The 7 films that contain nickel in the following table are characterised by their density of states near the Fermi level, mean nearest-neighbour distance and surface energy, each value being the result of a calculation with r2SCAN in the unnamed plane-wave code.

| crystal | crystal structure | film | DOS within 0.2 eV of the Fermi level (states/eV per atom) | mean nearest-neighbour distance (Å) | surface energy (J/m²) |
|---|---|---|---|---|---|
| HfNi3(0001) | R-3m | 19.0 Å | 0.26 | 2.52 | 2.375 |
| CoNiSi4(10-10) | R-3m | 5.4 Å | 0.40 | 2.27 | 1.959 |
| BeNi(110) | CsCl type | 5.5 Å | 0.41 | 2.21 | 2.540 |
| AlNi(110) | CsCl type | 16.2 Å | 0.47 | 2.45 | 1.768 |
| CoNiSi2(001) | P2_1 | 4.5 Å | 0.51 | 2.26 | 1.433 |
| Ni3Se4(001) | C2/m | 10.5 Å | 0.66 | 2.31 | 0.924 |
| Y2Ni2Ge(100) | Immm | 8.2 Å | 0.68 | 2.56 | 1.420 |

Comparing the surface energy with the density of states near the Fermi level, one finds that a higher surface energy goes with a lower density of states near the Fermi level in most of the table. A departure from this tendency is seen for BeNi(110) and HfNi3(0001). Of the two, BeNi(110) has the higher surface energy, 2.540 J/m² compared with 2.375 J/m², whereas its density of states near the Fermi level, 0.41 states/eV per atom, is higher than the 0.26 states/eV per atom of HfNi3(0001). A similar surface energy does not imply a similar density of states near the Fermi level, as CoNiSi2(001) and Y2Ni2Ge(100) show: their surface energies of 1.433 J/m² and 1.420 J/m² nearly coincide, while their densities of states near the Fermi level are 0.51 states/eV per atom and 0.68 states/eV per atom.